**Change in volume per atom, distance to the site's neighbours and substitution energy of arsenic-doped crystals**

The numbers below are calculated, not measured. They give change in volume per atom, distance to the site's neighbours and substitution energy for 9 arsenic-doped crystals, from rev-vdW-DF2 runs in VASP 6.6.1.

| crystal | crystal structure | defect | change in volume (%) | mean distance to neighbours (Å) | substitution energy (eV) |
|---|---|---|---|---|---|
| WSeS | P-3m1 | As-doped, cell of 24 atoms | −0.77 | 2.5606 | 1.5 |
| WTeSe | P-6m2 | As-doped, cell of 24 atoms | −0.92 | 2.5589 | 1.2 |
| GeSb2Te4 | R3m | As-doped, cell of 28 atoms | −2.10 | 2.7849 | 0.3 |
| ZrHfS4 | P-3m1 | As-doped, cell of 24 atoms | −0.60 | 2.7067 | 2.7 |
| MoSeS | P-6m2 | As-doped, +2% biaxial strain in the (0001) plane, cell of 24 atoms | −1.29 | 2.5262 | 1.5 |
| NbWTeSe3 | P3m1 | As-doped, −1% biaxial strain in the (0001) plane, cell of 24 atoms | −0.95 | 2.5368 | 1.4 |
| WTe2 | P6_3/mmc | As-doped, cell of 24 atoms | −2.04 | 2.5445 | 0.6 |
| WMoTe2S2 | P3m1 | As-doped, cell of 24 atoms | 0.23 | 2.5415 | 1.6 |
| ZrMoTe2Se2 | P3m1 | As-doped, cell of 24 atoms | −0.48 | 2.6203 | 1.6 |

Substitution energy and change in volume per atom tend to go together. Where the substitution energy is higher, the change in volume per atom is usually larger too. As-doped MoSeS and As-doped WTeSe go against this. As-doped MoSeS has the higher substitution energy of the two (1.5 eV against 1.2 eV), but its change in volume per atom is smaller: −1.29 % against −0.92 %. The substitution energy ranges from 0.3 eV for As-doped GeSb2Te4 to 2.7 eV for As-doped ZrHfS4.